Here are 11 point defects in crystals that contain germanium. For each one we give the change in volume per atom and maximum gap near the Fermi level, calculated with PBEsol in the unnamed code.

```
crystal      crystal structure                                            defect  change in volume (%)  max. gap near the Fermi level (eV)
GeO2                    rutile                                          6.25% Se                  1.56                               1.589
ZnGeAs2                  I-42d                         B-doped, cell of 32 atoms                 -3.37                               0.404
Si3Ge                      R3m  2.08% Ga, +1% biaxial strain in the (0001) plane                  0.08                               0.320
K2Ag2SiGeO6                 C2                        Hg-doped, cell of 36 atoms                  1.75                               1.036
CaGe2O5                    P-1                         B-doped, cell of 32 atoms                 -1.85                               2.281
In2SiGeO7                   Cm                        Al-doped, cell of 44 atoms                  0.28                               2.151
BaGeB2O6                   R-3                                          12.5% Al                  2.01                               3.971
Sc2Ge2O7                  C2/m                        Sn-doped, cell of 33 atoms                  1.85                               3.909
Ge3N4                    I-43d                         O-doped, cell of 28 atoms                  1.78                               1.311
Si7Ge                     Pmm2                         P-doped, cell of 32 atoms                 -1.20                               0.355
MgGeN2                    R-3m                         O-doped, cell of 28 atoms                  1.92                               2.294
```

In most cases a larger change in volume per atom goes with a larger maximum gap near the Fermi level. Hg-doped K2Ag2SiGeO6 and B-doped CaGe2O5 break the pattern. Hg-doped K2Ag2SiGeO6 has the larger change in volume per atom, at 1.75 % against -1.85 %. Its maximum gap near the Fermi level, 1.036 eV, is smaller than the 2.281 eV of B-doped CaGe2O5.